### Calculated transverse speed of sound and lattice parameter a of crystals with the cubic perovskite structure

The table below lists the transverse speed of sound and lattice parameter a of 12 crystals with the cubic perovskite structure, calculated with SevenNet-0 in SevenNet. For clarity, the mean atomic mass is derived from the formula and is not a calculated result.

| crystal | transverse speed of sound (km/s) | mean atomic mass (u) | a (Å) |
|---|---|---|---|
| YAlO3 | 4.59 | 32.8 | 3.72 |
| YCuO3 | 3.65 | 40.1 | 3.78 |
| AlInO3 | 3.34 | 38.0 | 3.71 |
| NdCuO3 | 3.30 | 51.2 | 3.83 |
| RbMgF3 | 3.10 | 33.4 | 4.13 |
| KMnH3 | 2.83 | 19.4 | 3.84 |
| CsMnH3 | 2.60 | 38.2 | 4.08 |
| TaCdO3 | 2.31 | 68.3 | 4.02 |
| ScInO3 | 2.16 | 41.6 | 4.08 |
| CsNbSe3 | 2.02 | 92.5 | 5.21 |
| NaAgF3 | 1.50 | 37.6 | 4.35 |
| RuPbO3 | 1.45 | 71.3 | 4.00 |

The lattice parameter a and the transverse speed of sound broadly move in opposite directions. Crystals with a larger lattice parameter a mostly have a lower transverse speed of sound. An exception is RbMgF3: its lattice parameter a (4.13 Å) is larger than that of RuPbO3 (4.00 Å), yet its transverse speed of sound (3.10 km/s) is higher than that of RuPbO3 (1.45 km/s). Of the crystals listed, YAlO3 has the highest transverse speed of sound, at 4.59 km/s, while RuPbO3 has the lowest, at 1.45 km/s.